**Computed ionisation energy and band gap for films that contain gallium**

Listed here are 14 films that contain gallium with their ionisation energy and band gap, calculated with PBE in VASP.

\begin{tabular}{lrrrr}
\hline
crystal & crystal structure & film & ionisation energy (eV) & band gap (eV) \\
\hline
CsRbGa2S4(100) & C2 & 14.1 Å & 5.0 & 2.733 \\
GaAlN2(010) & Cm & 4.8 Å & 5.4 & 1.524 \\
Al5GaAs6(10-10) & P31m & 18.2 Å & 5.2 & 1.294 \\
Ga2S3(11-20) & R-3c & 12.4 Å & 6.5 & 1.253 \\
Ga2Se3(010) & Cc & 6.0 Å & 5.6 & 1.432 \\
GaInSb2(11-20) & P3m1 & 6.8 Å & 4.9 & 0.562 \\
Ga2InAs3(11-20) & P3m1 & 8.4 Å & 4.9 & 0.971 \\
GaInN2(110) & I-42d & 5.1 Å & 5.2 & 0.624 \\
ScAlGaN3(11-20) & P3m1 & 7.6 Å & 4.1 & 0.857 \\
Ga3Sb2As(100) & Imm2 & 6.4 Å & 4.7 & 0.193 \\
AlGa2N3(11-20) & P3m1 & 9.5 Å & 5.7 & 1.734 \\
GaIn5As6(010) & Cm & 6.5 Å & 4.9 & 0.594 \\
GaIn2As3(100) & Imm2 & 6.4 Å & 4.9 & 0.501 \\
Ga3SbAs2(11-20) & P3m1 & 4.2 Å & 5.1 & 1.261 \\
\hline
\end{tabular}

There is a tendency for the band gap to increase with the ionisation energy. For Ga2S3(11-20) and CsRbGa2S4(100) the order is not as expected. Ga2S3(11-20) has a higher ionisation energy (6.5 eV against 5.0 eV) and a smaller band gap (1.253 eV against 2.733 eV).